**Calculated Poisson's ratio, isotopically pure lattice thermal conductivity at 300 K and minimum direct gap of crystals of three elements**

For each of 8 crystals of three elements, the file records the Poisson's ratio, isotopically pure lattice thermal conductivity at 300 K and minimum direct gap as calculated with PBEsol using VASP.

| crystal | Poisson's ratio | lattice thermal conductivity at 300 K, single isotopes (W/(m K)) | minimum direct gap (eV) |
|---|---|---|---|
| TlBiTe2 (R-3m) | 0.25 | 1.33 | 0.2 |
| CsCdF3 (cubic perovskite) | 0.32 | 1.48 | 4.3 |
| YTlS2 (R-3m) | 0.26 | 2.18 | 2.3 |
| Rb2PdC2 (P-3m1) | 0.31 | 6.38 | 1.5 |
| GaAgO2 (R-3m) | 0.36 | 23.52 | 1.8 |
| AlGa4Sb5 (R3m) | 0.25 | 25.82 | 0.2 |
| Ga4SbP3 (P-43m) | 0.24 | 28.98 | 0.3 |
| Ga3AlAs4 (P-43m) | 0.25 | 29.83 | 0.7 |

As a rule, though not without exception, a higher Poisson's ratio is accompanied by a larger minimum direct gap in this set. The trend does not hold for TlBiTe2 and Ga4SbP3. Although TlBiTe2 has the higher Poisson's ratio of the two (0.25 versus 0.24), its minimum direct gap of 0.2 eV is smaller than that of Ga4SbP3 (0.3 eV). GaAgO2 has the highest Poisson's ratio of all entries, at 0.36. At the other end is Ga4SbP3, with 0.24.